Below are 9 crystals of space group P6/mmm with their mean nearest-neighbour distance, density of states near the Fermi level and formation energy. We computed them with SCAN, using VASP 6.6.1. The mean atomic mass was not computed. It is taken from each formula.

\begin{tabular}{lrrrr}
\hline
crystal & mean nearest-neighbour distance (Å) & DOS within 0.2 eV of the Fermi level (states/eV per atom) & formation energy (eV/atom) & mean atomic mass (u) \\
\hline
SrGa2Au3 & 2.75 & 0.39 & -0.59 & 136.33 \\
SnSb & 3.07 & 0.48 & 0.10 & 120.23 \\
HfSi2 & 2.50 & 0.49 & -0.07 & 78.22 \\
CdCu5 & 2.48 & 0.32 & 0.08 & 71.69 \\
HfB2 & 2.03 & 0.10 & -1.05 & 66.70 \\
CaCu5 & 2.53 & 0.41 & -0.13 & 59.63 \\
LiCu5 & 2.46 & 0.28 & 0.04 & 54.11 \\
VB2 & 1.91 & 0.38 & -0.73 & 24.19 \\
ScB2 & 2.05 & 0.28 & -0.88 & 22.19 \\
\hline
\end{tabular}

The mean nearest-neighbour distance and the density of states near the Fermi level mostly go together: a larger mean nearest-neighbour distance usually means a higher density of states near the Fermi level. LiCu5 is an exception. Its mean nearest-neighbour distance is larger than that of VB2 (2.46 Å against 1.91 Å), but its density of states near the Fermi level is lower (0.28 states/eV per atom against 0.38 states/eV per atom). In density of states near the Fermi level, HfB2 sits at the bottom with 0.10 states/eV per atom. HfSi2 sits at the top with 0.49 states/eV per atom. Crystals that contain boron (3 of them) average 0.25 states/eV per atom in density of states near the Fermi level, the rest 0.40 states/eV per atom. HfSi2 and LiCu5 match closely in mean nearest-neighbour distance, at 2.50 Å and 2.46 Å. In density of states near the Fermi level they differ clearly, at 0.49 states/eV per atom and 0.28 states/eV per atom.